The table lists the minimum direct gaps of 8 crystals of two elements, calculated at the PBEsol level with VASP. The crystal structures were relaxed beforehand with PBE. The mean atomic mass listed in the table is derived from the composition rather than from the calculations.

| crystal | structure | minimum direct gap (eV) | mean atomic mass (u) |
|---|---|---|---|
| CuP2 | P2_1/c | 0.818 | 41.83 |
| Si4Ge | C2/m | 0.820 | 36.99 |
| LaCl3 | P6_3/m | 3.903 | 61.31 |
| Si3Ge | Cmcm | 0.491 | 39.22 |
| SiO2 | P3_121 | 5.908 | 20.03 |
| CdS | wurtzite | 0.967 | 72.23 |
| SnSe2 | I-42d | 1.226 | 92.22 |
| GeO2 | rutile | 1.136 | 34.88 |

Among the crystals considered, SiO2 has the largest minimum direct gap (5.908 eV), while Si3Ge has the smallest (0.491 eV). A comparison of the minimum direct gap with the mean atomic mass yields no discernible pattern across this set. The mean minimum direct gap is 0.816 eV for the 3 crystals that contain germanium and 2.564 eV for all others.